Results for crystals of space group Pm-3m: density and volume per atom

Calculations with PBE in VASP provided the density and volume per atom of the 8 crystals of space group Pm-3m collected in the following table. The mean atomic mass follows from the formula of each compound and is included for reference, not as a calculated result. PBE usually gives volumes slightly larger than measured, and hence densities slightly too low.

```
crystal   mean atomic mass (u)  density (g/cm³)  volume per atom (Å³)
Be3S5                    23.42             2.85                  13.7
Al3Si2N3                 22.39             3.31                  11.2
C3BrN                    25.99             4.37                   9.9
Sr4SbO3                  65.03             4.48                  24.1
Ti3SbP                   59.27             5.12                  19.2
RuB4                     28.86             5.80                   8.3
Hf4Br                   158.77             9.09                  29.0
YRh3B                    81.69             9.15                  14.8
```

As a rule, though with some deviations, the crystals whose mean atomic mass is higher are also those whose density is higher. Sr4SbO3 and RuB4 do not follow the tendency. The mean atomic mass is 65.03 u for Sr4SbO3 and 28.86 u for RuB4, so higher for Sr4SbO3, while the density of Sr4SbO3 (4.48 g/cm³) is lower than that of RuB4 (5.80 g/cm³).

The lower density of Sr4SbO3 compared with RuB4, despite its heavier atoms, follows from its greater volume per atom, 24.1 Å³ as opposed to 8.3 Å³. Density being mean atomic mass over volume per atom, the additional space more than compensates for the greater mass. The highest density in the table belongs to YRh3B, with 9.15 g/cm³. The lowest density is that of Be3S5, with 2.85 g/cm³.